### Values of Debye temperature, mean nearest-neighbour distance and Young's modulus in crystals of space group Immm

The table below lists the Debye temperature, mean nearest-neighbour distance and Young's modulus of 10 crystals of space group Immm, all calculated with PBEsol in VASP.

| crystal | elastic Debye temperature (K) | mean nearest-neighbour distance (Å) | Young's modulus (GPa) |
|---|---|---|---|
| Cs3BrCl2 | 126.78 | 3.46 | 16.4 |
| Rb6TeSe2 | 131.22 | 3.47 | 16.9 |
| Na9Sb2P | 252.97 | 3.03 | 33.9 |
| Pt2W | 367.94 | 2.72 | 408.5 |
| Pt2Mo | 396.63 | 2.72 | 401.2 |
| Zr2AlSi2 | 519.41 | 2.57 | 212.0 |
| CaMg3H8 | 555.32 | 1.96 | 54.4 |
| NiW2B2 | 575.66 | 2.09 | 521.0 |
| Ga2InN3 | 593.25 | 2.11 | 302.2 |
| AlIn2N3 | 594.12 | 2.17 | 298.0 |

- There is a tendency for a larger mean nearest-neighbour distance to go with a lower Debye temperature. It is a tendency, not a strict rule.
- An example that does not fit is AlIn2N3, whose mean nearest-neighbour distance of 2.17 Å is larger than the 1.96 Å of CaMg3H8, while its Debye temperature, at 594.12 K, is higher than the 555.32 K of CaMg3H8.
- Of the crystals in the table, Rb6TeSe2 has the largest mean nearest-neighbour distance (3.47 Å) and CaMg3H8 the smallest mean nearest-neighbour distance (1.96 Å).